**Calculated mean nearest-neighbour distance and lattice parameter c of crystals of space group P6_322**

Below are the mean nearest-neighbour distance and lattice parameter c of 6 crystals of space group P6_322. All values come from calculations with PBEsol in ABINIT 10.8.3.

```
crystal  mean nearest-neighbour distance (Å)  c (Å)
Y3O                                    2.419   5.55
Zr3O                                   2.250   5.16
Sc3O                                   2.222   5.14
Mg3N                                   2.171   5.12
V3N                                    1.948   4.52
Ni3N                                   1.858   4.24
```

At 2.419 Å, the mean nearest-neighbour distance of Y3O is the largest in the set. That of Ni3N, 1.858 Å, is the smallest. The order by mean nearest-neighbour distance and the order by lattice parameter c are identical, without exception.